# Calculated minimum direct gap and ionisation energy of films with (11-20) faces that contain selenium

Each row holds one of 8 films with (11-20) faces that contain selenium. The columns give the minimum direct gap and ionisation energy, calculated with PBE0@PBE in GPAW 26.7.0. The crystal structures had been relaxed with r2SCAN before these calculations.

```
crystal          crystal structure    film  minimum direct gap (eV)  ionisation energy (eV)
GeSnSeS(11-20)                 R3m   8.0 Å                      2.3                    5.44
NaInSe2(11-20)                R-3m   7.9 Å                      3.3                    6.37
Cd2TeSe(11-20)                P3m1   8.9 Å                      2.9                    6.44
Zn2CdSe3(11-20)               P3m1   6.1 Å                      3.4                    6.73
MgBeSe2(11-20)                P3m1   9.7 Å                      4.6                    6.80
MgCdSeS(11-20)                P3m1  10.4 Å                      3.5                    6.88
MgZnSe2(11-20)                P3m1   6.2 Å                      4.2                    7.01
Mg3Se2S(11-20)                P3m1   8.3 Å                      4.6                    7.29
```

The ionisation energy mostly rises with the minimum direct gap. Crystals with a larger minimum direct gap usually show a higher ionisation energy. MgBeSe2(11-20) and MgZnSe2(11-20) form an exception. The minimum direct gap of MgBeSe2(11-20) is 4.6 eV, against 4.2 eV for MgZnSe2(11-20). The ionisation energy of MgBeSe2(11-20) is 6.80 eV, which is lower than the 7.01 eV of MgZnSe2(11-20). For the 4 crystals that contain magnesium, the minimum direct gap averages 4.2 eV. For all others it averages 3.0 eV.